# Mean nearest-neighbour distance and surface energy of films with (110) faces from calculation

For 16 films with (110) faces, the mean nearest-neighbour distance and surface energy given in the table were obtained from PBE calculations performed with the unnamed code.

\begin{tabular}{lrrrr}
\hline
crystal & crystal structure & film & mean nearest-neighbour distance (Å) & surface energy (J/m²) \\
\hline
PbBi(110) & P4/mmm & 15.0 Å & 3.4290 & 0.347 \\
LaAs(110) & rock salt & 15.3 Å & 3.0279 & 1.098 \\
YPtSb(110) & half-Heusler & 11.5 Å & 2.7891 & 1.119 \\
HfTi2(110) & C2/m & 8.8 Å & 2.7650 & 1.808 \\
Fe2PdPt(110) & Pmmm & 8.8 Å & 2.6299 & 1.711 \\
CoPt(110) & P4/mmm & 5.7 Å & 2.6260 & 2.201 \\
Mn2AlGa(110) & Pmmm & 13.0 Å & 2.6187 & 1.509 \\
In2AsP(110) & I-42d & 8.6 Å & 2.5845 & 0.505 \\
SnSe2(110) & I-42d & 22.3 Å & 2.5446 & 0.414 \\
Fe5Ni4Pt(110) & Pmmm & 6.3 Å & 2.4934 & 1.991 \\
ScInN2(110) & P4/mmm & 6.9 Å & 2.2467 & 0.885 \\
ZrTiC2(110) & P4/mmm & 15.9 Å & 2.2216 & 1.445 \\
Ba2YNbO6(110) & Fm-3m & 12.0 Å & 2.1652 & 1.150 \\
TaVC2(110) & P4/mmm & 8.7 Å & 2.0741 & 1.323 \\
SnO2(110) & rutile & 10.2 Å & 2.0465 & 1.021 \\
Y2Si2O7(110) & C2/m & 10.8 Å & 1.7477 & 0.910 \\
\hline
\end{tabular}

Among the crystals in the table, PbBi(110) has the largest mean nearest-neighbour distance (3.4290 Å), whereas Y2Si2O7(110) has the smallest (1.7477 Å). No systematic connection between the surface energy and the mean nearest-neighbour distance is apparent in these data.